In the following table you will find 11 crystals of three elements together with their density of states near the Fermi level and Fermi velocity. All of these numbers were calculated with LDA in GPAW 26.7.0. Before these calculations, I relaxed the crystal structures with PBEsol.

```json
[
  {"crystal": "Ni2OsSi", "structure": "Heusler", "DOS within 0.2 eV of the Fermi level (states/eV per atom)": 1.058, "mean Fermi velocity (×10⁵ m/s)": 2.06},
  {"crystal": "Mn2CoPd", "structure": "P4/mmm", "DOS within 0.2 eV of the Fermi level (states/eV per atom)": 0.745, "mean Fermi velocity (×10⁵ m/s)": 2.91},
  {"crystal": "Hf2NiIr", "structure": "P4/mmm", "DOS within 0.2 eV of the Fermi level (states/eV per atom)": 0.814, "mean Fermi velocity (×10⁵ m/s)": 3.60},
  {"crystal": "TiNbGe2", "structure": "Cmmm", "DOS within 0.2 eV of the Fermi level (states/eV per atom)": 0.543, "mean Fermi velocity (×10⁵ m/s)": 4.06},
  {"crystal": "AuBiS2", "structure": "P3m1", "DOS within 0.2 eV of the Fermi level (states/eV per atom)": 0.258, "mean Fermi velocity (×10⁵ m/s)": 5.35},
  {"crystal": "AlNiCu", "structure": "I4mm", "DOS within 0.2 eV of the Fermi level (states/eV per atom)": 0.437, "mean Fermi velocity (×10⁵ m/s)": 6.67},
  {"crystal": "AlWN2", "structure": "R-3m", "DOS within 0.2 eV of the Fermi level (states/eV per atom)": 0.247, "mean Fermi velocity (×10⁵ m/s)": 6.86},
  {"crystal": "InAlSb2", "structure": "Cm", "DOS within 0.2 eV of the Fermi level (states/eV per atom)": 0.419, "mean Fermi velocity (×10⁵ m/s)": 9.07},
  {"crystal": "Li2CuSn", "structure": "F-43m", "DOS within 0.2 eV of the Fermi level (states/eV per atom)": 0.255, "mean Fermi velocity (×10⁵ m/s)": 10.04},
  {"crystal": "Cu2AgAu", "structure": "P3m1", "DOS within 0.2 eV of the Fermi level (states/eV per atom)": 0.279, "mean Fermi velocity (×10⁵ m/s)": 11.71},
  {"crystal": "LiAg2Sn", "structure": "Heusler", "DOS within 0.2 eV of the Fermi level (states/eV per atom)": 0.232, "mean Fermi velocity (×10⁵ m/s)": 11.94}
]
```

On the whole, the density of states near the Fermi level is lower where the Fermi velocity is higher, though not in every case. Compare Cu2AgAu with AlWN2. Although Cu2AgAu has the higher Fermi velocity, 11.71 ×10⁵ m/s against 6.86 ×10⁵ m/s, its density of states near the Fermi level of 0.279 states/eV per atom is higher than that of AlWN2, 0.247 states/eV per atom.

The mean density of states near the Fermi level is 0.770 states/eV per atom for the 3 crystals that contain nickel and 0.372 states/eV per atom for all other crystals here. The density of states near the Fermi level ranges from 0.232 states/eV per atom for LiAg2Sn to 1.058 states/eV per atom for Ni2OsSi.